The table holds 6 crystals of space group P-31m that contain tin. It lists their lattice parameters c. CP2K was used to compute these with PBEsol. The mean atomic mass does not come from the calculations. The formula fixes it.

| crystal | mean atomic mass (u) | c (Å) |
|---|---|---|
| Zr10Sn7 | 102.5 | 5.91 |
| SnSb2O6 | 50.9 | 5.22 |
| Ag2SnF6 | 49.8 | 5.09 |
| Cu2SnF6 | 40.0 | 4.96 |
| Hg2SnF6 | 70.4 | 4.81 |
| Li2SnF6 | 27.4 | 4.60 |

Crystals with a higher mean atomic mass mostly have a larger lattice parameter c as well. This is a tendency, not a strict rule. An exception: Hg2SnF6 has a mean atomic mass of 70.4 u, above the 49.8 u of Ag2SnF6. Its lattice parameter c, 4.81 Å, is smaller than the 5.09 Å of Ag2SnF6. The lattice parameter c ranges from 4.60 Å to 5.91 Å. The low end is Li2SnF6. The high end is Zr10Sn7.